**Crystals of space group P3m1, calculated minimum optical phonon frequency and density of states near the Fermi level**

VASP calculations with PBEsol give the minimum optical phonon frequency and density of states near the Fermi level listed here for 13 crystals of space group P3m1.

```
crystal	min. optical phonon at Γ (cm⁻¹)	DOS within 0.2 eV of the Fermi level (states/eV per atom)
ZrTaCN	105.4	0.711
TaWGe	67.0	0.574
CuAgSn2	31.6	0.438
AlCuAgIr	63.3	0.400
Pt2Te2SeS	43.1	0.296
AlSb3PN3	-27.5	0.279
TaSn2B	71.1	0.273
B2SbN	-151.3	0.240
MnHgTeSe	29.8	0.199
InAuS2	21.0	0.178
GaB2As2P	75.5	0.141
CaAlAs	152.5	0.109
SnPbSeS	38.6	0.083
```

The density of states near the Fermi level does not follow the minimum optical phonon frequency in any clear way here. Split by whether they contain tantalum, the crystals give mean density of states near the Fermi level values of 0.519 states/eV per atom (3 crystals) and 0.236 states/eV per atom (the rest). Imaginary phonon frequencies appear in the table with a minus sign. Their presence means the structure cannot be stable in this form.